Below are 6 crystals of space group R-3c that contain carbon with their lattice parameter a, density and maximum atomic spin moment. I computed every value in VASP 6.6.1 at the r2SCAN level.

| crystal | a (Å) | density (g/cm³) | max. spin moment of an atom (μB) |
|---|---|---|---|
| Fe3C | 4.6481 | 7.30 | 2.427 |
| NiCO3 | 4.5984 | 4.42 | 1.704 |
| MnCO3 | 4.7746 | 3.74 | 4.563 |
| Co3C | 4.5851 | 8.12 | 1.348 |
| CoCO3 | 4.6581 | 4.27 | 2.713 |
| FeCO3 | 4.6914 | 4.01 | 3.658 |

The lattice parameter a ranges from 4.5851 Å for Co3C up to 4.7746 Å for MnCO3. Sorted by lattice parameter a, the crystals stand in exactly the same order as sorted by maximum atomic spin moment, without exception.